# Calculated minimum direct gaps of crystals that contain sulfur

For 20 crystals that contain sulfur, I calculated the minimum direct gaps with r2SCAN in GPAW. The results are in the table below. For the structures themselves, I relied on an earlier relaxation with rev-vdW-DF2. I should add that the mean atomic mass comes from the formula, not from the calculations.

| crystal | minimum direct gap (eV) | mean atomic mass (u) |
|---|---|---|
| Pb2SeS (P4/nmm) | 0.567 | 131.36 |
| Pb2SeS (Pmn2_1) | 0.571 | 131.36 |
| W2Mo2Te6SeS (Pm) | 0.953 | 119.68 |
| WMoTe2SeS (P3m1) | 0.884 | 107.67 |
| Pt2SnSe3S3 (P3m1) | 0.954 | 93.55 |
| WMoSe3S (P3m1) | 1.021 | 91.46 |
| W2SeS3 (Cm) | 1.702 | 90.47 |
| Sn3Se5S (P3m1) | 1.086 | 87.01 |
| Mo2TeSeS2 (P3m1) | 1.234 | 77.10 |
| SnS (Cmcm) | 0.890 | 75.38 |
| MnBiS3 (C2/m) | 0.972 | 72.02 |
| Ge4Se3S (Pmc2_1) | 1.033 | 69.94 |
| WMoS4 (P-6m2) | 1.597 | 68.01 |
| ZrSeS (P3m1) | 1.529 | 67.42 |
| Ge2SeS (Pmc2_1) | 1.314 | 64.07 |
| GeSnS2 (Cmc2_1) | 1.223 | 63.86 |
| GaSBr (Pmmn) | 1.773 | 60.56 |
| MoSnS4 (P-6m2) | 1.198 | 57.15 |
| GeS (Pnma) | 1.361 | 52.34 |
| FePS3 (C2/m) | 1.058 | 36.60 |

The minimum direct gap and the mean atomic mass tend to move in opposite directions: crystals with a larger minimum direct gap mostly show a lower mean atomic mass. This does not hold for W2SeS3 and FePS3. The minimum direct gap of W2SeS3 is larger, at 1.702 eV against 1.058 eV, but its mean atomic mass is higher, at 90.47 u against 36.60 u. The minimum direct gap is largest for GaSBr and smallest for Pb2SeS (P4/nmm), at 1.773 eV and 0.567 eV.